Status of the density, bulk modulus, shear modulus and longitudinal speed of sound calculations for crystals of four elements

Below are the density, bulk modulus, shear modulus and longitudinal speed of sound for 13 crystals of four elements. I obtained every value from MACE-MPA-0+D3(BJ) calculations run in MACE.

```
crystal	density (g/cm³)	bulk modulus (GPa)	shear modulus (GPa)	longitudinal speed of sound (km/s)
Cs3RbAs4O8 (Pm)	4.297	18.6	8.34	2.6
ZnBeHgTe3 (Cm)	6.470	53.0	20.28	3.5
TaPb2BiO6 (C2/m)	9.850	128.6	38.42	4.3
MgTaVO6 (Amm2)	4.009	62.7	18.42	4.7
Al2In2As3P (Pmm2)	4.523	73.7	27.85	4.9
LaLuTa2O8 (C2)	8.732	153.7	66.77	5.3
TiMnIrGe (F-43m)	11.360	211.7	86.91	5.4
Zn2GaIn3O8 (R-3m)	6.452	147.6	60.07	5.9
Zn4SiSnO8 (F-43m)	5.824	168.2	46.84	6.3
Si2SnCO8 (Imm2)	4.207	126.5	32.30	6.3
Zr5HfN6O3 (Cm)	6.985	204.0	74.72	6.6
Zr3Hf3Si2O16 (F222)	7.284	242.1	88.95	7.0
Mg2SiGeO6 (R3)	4.363	185.9	112.82	8.8
```

On the whole, a higher shear modulus is mostly found in the crystals whose longitudinal speed of sound is higher. The trend does not hold for Si2SnCO8 and LaLuTa2O8. Although the longitudinal speed of sound of Si2SnCO8 is higher (6.3 km/s compared with 5.3 km/s), its shear modulus of 32.30 GPa is lower than the 66.77 GPa of LaLuTa2O8.

I see a further case with Zn4SiSnO8 and TiMnIrGe: Zn4SiSnO8 has the higher longitudinal speed of sound (6.3 km/s, compared with 5.4 km/s for TiMnIrGe), but its shear modulus is lower, at 46.84 GPa against 86.91 GPa. Among the crystals that contain silicon, 4 in all, the longitudinal speed of sound averages 7.1 km/s, against 4.8 km/s for the others.